Calculated formation energy, volume per atom and density for a set of crystals of space group Cmmm

The table below lists the formation energy, volume per atom and density of 12 crystals of space group Cmmm, calculated with MACE-MPA-0 in MACE 0.3.16.

| crystal | formation energy (eV/atom) | volume per atom (Å³) | density (g/cm³) |
|---|---|---|---|
| NbAlO4 | -2.860 | 10.70 | 4.758 |
| MgZnGe2O4 | -1.338 | 12.39 | 5.007 |
| NbCrTe4 | -0.181 | 27.86 | 6.510 |
| LaTaO4 | -3.208 | 14.99 | 7.086 |
| NbWSe4 | -0.363 | 22.72 | 7.220 |
| CeNi4Sn | -0.369 | 15.56 | 8.782 |
| GdCo4Ni | -0.122 | 13.91 | 8.984 |
| InCo2Ni | 0.264 | 13.33 | 9.072 |
| Co2NiRu | 0.151 | 11.86 | 9.716 |
| MnFeNiPt | -0.097 | 13.10 | 11.551 |
| TiW3 | -0.035 | 16.10 | 15.456 |
| PtIr | 0.218 | 15.44 | 20.821 |

The highest formation energy in the table, 0.264 eV/atom, is found for InCo2Ni. At the other end, LaTaO4 has the lowest formation energy, -3.208 eV/atom. On the whole, the higher the formation energy, the higher the density.

The rule does not hold for every pair. Although InCo2Ni has the higher formation energy (0.264 eV/atom, compared with -0.035 eV/atom for TiW3), its density of 9.072 g/cm³ is lower than the 15.456 g/cm³ of TiW3. The tendency fails for MgZnGe2O4 and LaTaO4 as well. Although MgZnGe2O4 is the one with the higher formation energy, at -1.338 eV/atom versus -3.208 eV/atom, its density of 5.007 g/cm³ is lower than the 7.086 g/cm³ of LaTaO4. Mean formation energy: -2.469 eV/atom for the 3 crystals that contain oxygen, -0.059 eV/atom for all others.